**Table of defect formation energy and maximum shift of a host atom for lutetium vacancies**

The following table gives calculated values for 8 lutetium vacancies: the defect formation energy and maximum shift of a host atom, obtained with MACE-MPA-0 in MACE.

```
crystal  crystal structure                                      defect  defect formation energy (eV)  max. shift of a host atom (Å)
LuPd3           Cu3Au type                Lu vacancy, cell of 31 atoms                         1.347                          0.046
CsLuS2            P6_3/mmc                Lu vacancy, cell of 31 atoms                         8.916                          0.192
Li2LuIn            Heusler                Lu vacancy, cell of 31 atoms                         0.284                          0.310
RbLuO2                R-3m                Lu vacancy, cell of 27 atoms                        12.807                          0.348
LuPO4             I4_1/amd                Lu vacancy, cell of 35 atoms                        15.497                          0.087
Lu2CdS4             spinel                Lu vacancy, cell of 27 atoms                         7.335                          0.961
Lu2O3                 Ia-3  Lu vacancy (site 2 of 2), cell of 39 atoms                         3.309                          0.324
RbLuSe2               R-3m                Lu vacancy, cell of 27 atoms                         6.756                          0.223
```

No clear connection between the maximum shift of a host atom and the defect formation energy can be read from this table. A mean defect formation energy of 10.538 eV is found for the 3 crystals that contain oxygen, against 4.928 eV for the remaining ones.

Each defect is neutral, and its energy is counted for atoms exchanged with the pure elements.